## Crystals that contain oxygen: calculated transverse speed of sound, bulk modulus and Young's modulus

The table lists the transverse speed of sound, bulk modulus and Young's modulus of 11 crystals that contain oxygen, calculated with PBEsol in the unnamed code.

```
crystal               transverse speed of sound (km/s)  bulk modulus (GPa)  Young's modulus (GPa)
Si2GeSnO8 (P1)                                   2.515                  12                     41
Li2PbO2 (P2_12_12_1)                             1.835                  40                     54
BaSrCa2Sb2O (I4mm)                               2.488                  45                     72
W2S3O3 (C2/m)                                    2.438                  46                     75
V2O5 (Pmmn)                                      3.001                  57                     78
Zn2SeO (P-4m2)                                   2.319                  94                     84
Ca3ZnO4 (P4/mmm)                                 4.331                 121                    190
LiRhO2 (R-3m)                                    2.827                 130                    134
HfSiN2O (Cc)                                     3.066                 139                    138
ZnGaIn3CdO8 (R3m)                                2.816                 149                    143
InHO2 (Pa-3)                                     3.408                 168                    197
```

In general, the Young's modulus is higher where the bulk modulus is higher. HfSiN2O does not follow this tendency: its bulk modulus is higher than that of Ca3ZnO4 (139 GPa compared with 121 GPa), yet its Young's modulus is lower (138 GPa compared with 190 GPa). Among these crystals, the bulk modulus is highest for InHO2, at 168 GPa, and lowest for Si2GeSnO8, at 12 GPa.